Here you will find 8 films with (100) faces together with their minimum direct gap and electron affinity. Every value comes from an r2SCAN+D3(BJ) calculation run in the unnamed plane-wave code. The structures used here were relaxed beforehand with PBEsol.

```
crystal             crystal structure                     film  minimum direct gap (eV)  electron affinity (eV)
Sr2ZrTiO6(100)                   I4/m                   11.2 Å                    3.474                   2.939
MgZn2Te3(100)                       –  11 Å, Te at the surface                    2.545                   3.271
Mg5Zn10Te9Se6(100)                  –  11 Å, Se at the surface                    2.122                   3.579
AlIn4As3P2(100)                 I-4m2                    4.2 Å                    1.961                   3.548
Mg5Zn10Te9S6(100)                   –   11 Å, S at the surface                    1.892                   3.733
Zn5Se2S3(100)                      C2                   17.3 Å                    1.810                   4.152
Mg2SiSnN4(100)                    I-4                    4.7 Å                    1.336                   3.325
AlIn2Sb2As(100)                  Imm2                    8.8 Å                    1.222                   3.851
```

At the upper end of the minimum direct gap range is Sr2ZrTiO6(100), with 3.474 eV. At the lower end is AlIn2Sb2As(100), with 1.222 eV. On the whole, minimum direct gap and electron affinity move in opposite directions here: a larger minimum direct gap usually comes with a smaller electron affinity. The trend does not hold for Mg5Zn10Te9Se6(100) and Mg2SiSnN4(100). Mg5Zn10Te9Se6(100) has a larger minimum direct gap than Mg2SiSnN4(100) (2.122 eV and 1.336 eV). Its electron affinity of 3.579 eV is still larger than the 3.325 eV of Mg2SiSnN4(100).